Below are 11 crystals of four elements with their mean nearest-neighbour distance and formation energy. All values were calculated with PBEsol in VASP.

| crystal | structure | mean nearest-neighbour distance (Å) | formation energy (eV/atom) |
|---|---|---|---|
| ZrSi2Ge2C | P3m1 | 2.209 | 0.1148 |
| Al4B2As5P | Cm | 2.224 | -0.1565 |
| ZrTaW2Si4 | Pm | 2.531 | -0.3455 |
| Ti3TaAl6Ni2 | P2/m | 2.556 | -0.4359 |
| YAlIn2N4 | I4/mmm | 2.147 | -0.6157 |
| Hf2NbMoN4 | P-6m2 | 2.194 | -1.3442 |
| WSi2GeO8 | P3 | 1.658 | -2.0299 |
| LaTiSnO6 | I-4 | 2.005 | -2.4613 |
| ScAl2FeO6 | P-3m1 | 1.904 | -2.7173 |
| SrCaTi2O6 | Pmm2 | 2.019 | -3.2545 |
| LuYAl2O6 | R32 | 1.944 | -3.4508 |

Of all the crystals here, ZrSi2Ge2C has the highest formation energy (0.1148 eV/atom) and LuYAl2O6 the lowest (-3.4508 eV/atom). There is a general tendency for the mean nearest-neighbour distance to be larger where the formation energy is higher. There are exceptions, such as ZrSi2Ge2C compared with Ti3TaAl6Ni2. The formation energy is higher for ZrSi2Ge2C, at 0.1148 eV/atom rather than -0.4359 eV/atom, and yet the mean nearest-neighbour distance is smaller, at 2.209 Å rather than 2.556 Å. Likewise, WSi2GeO8 has a formation energy of -2.0299 eV/atom and SrCaTi2O6 one of -3.2545 eV/atom, so the formation energy of WSi2GeO8 is higher. Even so, the mean nearest-neighbour distance of WSi2GeO8 (1.658 Å) is smaller than that of SrCaTi2O6 (2.019 Å). Split the table into the 5 crystals that contain oxygen and the rest, and the mean formation energy is -2.7828 eV/atom in the first group and -0.4638 eV/atom in the second.